**A table of volume per atom and density for crystals of space group Im-3m**

For this table we took 10 crystals of space group Im-3m and ran PBEsol calculations in Quantum ESPRESSO to get their volume per atom and density. Mean atomic mass was taken straight from the formula rather than from the calculations.

```
crystal    volume per atom (Å³)  mean atomic mass (u)  density (g/cm³)
Cs4ICl3                    37.3                    96             4.26
Mg4Tl3Ag                   21.9                   102             7.77
V3Sb7                      21.1                   101             7.89
Mg7Pd3                     19.7                    49             4.12
Nb3Au5                     17.4                   158            15.05
Ti3AlRu4                   13.8                    72             8.62
Hf4Co7Ge6                  13.6                    92            11.20
ScAl4Ni3                   13.6                    41             5.04
Al4RhIr3                   13.3                    98            12.28
Ca4LiB3N6                  12.5                    20             2.70
```

As a tendency rather than a strict rule, the crystals with the higher densities also had the higher mean atomic masses. Hf4Co7Ge6 and Mg4Tl3Ag were among the cases that broke the trend. With 11.20 g/cm³, Hf4Co7Ge6 had a density that was higher than the 7.77 g/cm³ of Mg4Tl3Ag, and still its mean atomic mass of 92 u was lower than the 102 u of Mg4Tl3Ag.

We saw that Mg4Tl3Ag was less dense than Hf4Co7Ge6 despite its heavier atoms. They simply took up more room, at 21.9 Å³ per atom versus 13.6 Å³. Another case like that was Ti3AlRu4 versus Cs4ICl3. The density of Ti3AlRu4 came out at 8.62 g/cm³ and that of Cs4ICl3 at 4.26 g/cm³, so Ti3AlRu4 was ahead there, but the mean atomic mass of Ti3AlRu4 was lower at 72 u, compared with 96 u for Cs4ICl3. The atoms of Cs4ICl3 were heavier than those of Ti3AlRu4, yet Cs4ICl3 came out less dense. That was because each atom occupied more volume, 37.3 Å³ compared with 13.8 Å³. Of all the crystals, Nb3Au5 had the highest density, 15.05 g/cm³, and Ca4LiB3N6 had the lowest density, 2.70 g/cm³.